We calculated the lattice parameter c and formation energy of 7 crystals of space group P-6 that contain nitrogen. The method was PW91, and the program was SIESTA 5.4.2. The mean atomic mass is not a calculated result. It follows from the formula.

| crystal | c (Å) | mean atomic mass (u) | formation energy (eV/atom) |
|---|---|---|---|
| BaSrH3NO6 | 3.6894 | 28.2 | -1.68 |
| Sr6AlInN6 | 5.4172 | 53.7 | -0.94 |
| ZrMoN2 | 5.8740 | 53.8 | -1.27 |
| TiTaN2 | 5.7291 | 64.2 | -1.62 |
| TaVN2 | 5.5891 | 65.0 | -1.33 |
| HfMoCN | 5.8964 | 75.1 | -0.78 |
| TaMoN2 | 5.7878 | 76.2 | -0.90 |

The lattice parameter c is largest for HfMoCN (5.8964 Å) and smallest for BaSrH3NO6 (3.6894 Å). As a rule, the lattice parameter c is larger where the mean atomic mass is higher. The rule does not always hold. Among the departures from this tendency is TaVN2. Its mean atomic mass of 65.0 u exceeds the 53.8 u of ZrMoN2, whereas its lattice parameter c (5.5891 Å) is smaller than the 5.8740 Å found for ZrMoN2. Of the crystals here, 3 contain molybdenum. For them the mean lattice parameter c is 5.8527 Å, against 5.1062 Å for the others.